This section reports the work function and surface energy of 8 films with (100) faces. The values were calculated with VASP, using PBEsol.

```
crystal,crystal structure,film,work function (eV),surface energy (J/m²)
Na3In(100),I4/mmm,7.3 Å,2.83,0.3
BaLi2Ga2(100),I4/mmm,7.4 Å,3.29,0.7
In2Ni(100),I4/mcm,9.5 Å,3.98,1.0
Y2TeO2(100),I4/mmm,5.8 Å,3.38,1.4
TaWO4(100),Cmmm,7.0 Å,5.02,1.5
Ti2N(100),I4_1/amd,10.3 Å,3.33,2.1
AlCoRu(100),I4mm,5.7 Å,4.67,2.7
MnFe5(100),C2/m,3.4 Å,4.44,3.1
```

In general, the work function is larger where the surface energy is higher. Compare Ti2N(100) and In2Ni(100): the surface energy is higher for Ti2N(100) (2.1 J/m² against 1.0 J/m²), whereas the work function of Ti2N(100) is smaller (3.33 eV against 3.98 eV). This does not follow the tendency. Similarly, the results for MnFe5(100) and TaWO4(100) do not fit the tendency. With 3.1 J/m² and 1.5 J/m², respectively, the surface energy is higher for MnFe5(100), but the work function of MnFe5(100), 4.44 eV, is smaller than that of TaWO4(100), 5.02 eV.